# Calculated values of densities for crystals that contain cadmium

The following table reports calculated densities for 7 crystals that contain cadmium, obtained with PBE in VASP 6.6.1. The mean atomic mass is included for reference and is fixed by the formula, independent of the calculations.

```
crystal             density (g/cm³)  mean atomic mass (u)
MgCd2O3 (Cmmm)                  4.9                 49.52
ZnCd2SeS2 (I4/mmm)              4.2                 72.22
MgCd3Se4 (R-3m)                 6.5                 84.68
Nd2CdC2 (Cmmm)                  7.6                 84.98
Mg3Cd2Te3 (P-4m2)               5.4                 85.07
CdSe (CsCl type)                7.0                 95.69
CdTe (Pnma)                     4.8                120.00
```

Among the crystals considered, Nd2CdC2 has the highest density (7.6 g/cm³), whereas ZnCd2SeS2 has the lowest density (4.2 g/cm³). No systematic correlation between the mean atomic mass and the density is apparent in these data. The mean atomic mass of Nd2CdC2 (84.98 u) is close to that of Mg3Cd2Te3 (85.07 u), while the density of Nd2CdC2 (7.6 g/cm³) departs clearly from that of Mg3Cd2Te3 (5.4 g/cm³).